# Results for the volume per atom and net spin moment per atom outside the frozen 4f shells of crystals of space group R-3m

The table lists the volume per atom and net spin moment per atom outside the frozen 4f shells of 17 crystals of space group R-3m, calculated with PBE in VASP.

```
crystal       volume per atom (Å³)  net moment per atom, without frozen 4f (μB)
Tm2Ga2Ni15                   12.68                                        0.187
Nd3Cr2Si7                    17.58                                        0.000
Nd2Fe15Mo2                   14.02                                        1.619
Tm2Ni17B3                    11.75                                        0.010
Dy4Ni9Si4P                   14.35                                        0.000
Pr2Fe2Co3Cu2                 15.68                                        0.846
Sm2Fe17B3                    12.61                                        1.575
Tb2Cr15Ir2                   13.83                                        0.000
Nd2Cr17C3                    12.84                                        0.000
Sm2Mn2Ni15                   12.92                                        0.687
TmFe6Co6C6                    9.48                                        0.276
CaTmCo7                      14.27                                        1.082
PrCr9Cd2                     14.88                                        0.014
TbCo12B6                      9.90                                        0.369
Dy2Al12Co5                   15.37                                        0.151
Pr2Cr17B3                    13.23                                        0.000
ErCo6Ni6B6                    9.88                                        0.048
```

The values gave no indication of a clear link between the volume per atom and the net spin moment per atom outside the frozen 4f shells. The crystals Nd2Fe15Mo2 and Tb2Cr15Ir2 had nearly the same volume per atom (14.02 Å³ and 13.83 Å³) but clearly different values of net spin moment per atom outside the frozen 4f shells (1.619 μB and 0.000 μB).